The Poisson's ratio, elastic constant C11 and density of 10 crystals that contain indium were computed in UPET at the PET-MAD-S 1.6 level and are listed here. Unlike the other columns, the mean atomic mass follows directly from the formula.

| crystal | structure | mean atomic mass (u) | Poisson's ratio | C11 (GPa) | density (g/cm³) |
|---|---|---|---|---|---|
| Al2In5N7 | R-3m | 51.87 | 0.270 | 368.6 | 7.6 |
| Ga2InN3 | I-4m2 | 49.38 | 0.284 | 315.3 | 6.5 |
| Ga3InN4 | P-43m | 47.50 | 0.276 | 245.8 | 6.4 |
| Al2Ga3InP3N3 | P31m | 42.74 | 0.269 | 202.5 | 4.5 |
| Ga5InAs2N4 | P3m1 | 55.78 | 0.403 | 171.4 | 6.0 |
| Al2In3P5 | R3m | 55.33 | 0.282 | 123.5 | 3.9 |
| In2CuPS2 | I-4m2 | 64.71 | 0.326 | 118.5 | 4.7 |
| AlIn2Sb2P | I-4m2 | 88.52 | 0.295 | 88.0 | 4.9 |
| GaIn2Sb2P | P3m1 | 95.64 | 0.285 | 85.4 | 5.3 |
| In4CuAg | I422 | 105.12 | 0.392 | 84.7 | 8.3 |

Ga5InAs2N4 has the highest Poisson's ratio, 0.403, while Al2Ga3InP3N3 has the lowest, 0.269. In most pairs, the crystal with the higher mean atomic mass also has the higher Poisson's ratio. Compare GaIn2Sb2P with Ga5InAs2N4: the mean atomic mass is 95.64 u against 55.78 u, while the Poisson's ratio is 0.285 against 0.403, so GaIn2Sb2P has the lower Poisson's ratio despite the higher mean atomic mass. The 4 crystals that contain aluminium have a mean Poisson's ratio of 0.279, the others one of 0.328. With almost equal mean atomic masses of 55.78 u and 55.33 u, the crystals Ga5InAs2N4 and Al2In3P5 still differ in Poisson's ratio, at 0.403 and 0.282.